For 8 crystals with the cubic perovskite structure that contain fluorine we list here the elastic constant C12, longitudinal speed of sound and density, which were obtained from calculations with PBEsol, carried out in VASP.

```
crystal  C12 (GPa)  longitudinal speed of sound (km/s)  density (g/cm³)
CsCdF3          38                                4.19             5.62
RbSnF3          23                                3.99             4.26
KCdF3           33                                4.77             4.07
KCoF3           62                                5.68             3.94
KFeF3           54                                5.68             3.70
KMnF3           44                                5.62             3.43
KMgF3           41                                6.62             3.16
KCaF3           19                                5.81             2.63
```

The density and the longitudinal speed of sound tend to run in opposite directions: where the density is higher, the longitudinal speed of sound is mostly lower. The tendency does not hold everywhere. Compared with KMnF3, KCoF3 has the higher density (3.94 g/cm³ against 3.43 g/cm³) but a longitudinal speed of sound that is higher, 5.68 km/s against 5.62 km/s. Of the crystals listed, CsCdF3 has the highest density, 5.62 g/cm³, and KCaF3 the lowest, at 2.63 g/cm³.